**Band gap and ionisation energy across films with (010) faces that contain phosphorus**

This memo reports band gap and ionisation energy for 7 films with (010) faces that contain phosphorus. All values come from LDA calculations in SIESTA. We relax all structures with PBEsol before these calculations.

```
crystal	crystal structure	film	band gap (eV)	ionisation energy (eV)
MgSiP2(010)	Pna2_1	4.0 Å	1.625	5.9
Al3Ga2As3P2(010)	Cm	7.9 Å	1.116	5.4
AlGa4As4P(010)	Cm	7.9 Å	1.032	5.3
Al6SbAsP4(010)	Cm	17.9 Å	0.525	5.1
SiGeP2(010)	Cm	6.9 Å	0.295	5.1
Ga2In3AsP4(010)	Imm2	8.1 Å	0.940	5.1
AlBPN(010)	Cm	7.7 Å	0.335	4.6
```

A larger band gap usually goes with a higher ionisation energy in this set. One exception is AlBPN(010) compared with SiGeP2(010). Its band gap is larger (0.335 eV against 0.295 eV), while its ionisation energy is lower (4.6 eV against 5.1 eV). The ionisation energy ranges from 4.6 eV for AlBPN(010) up to 5.9 eV for MgSiP2(010).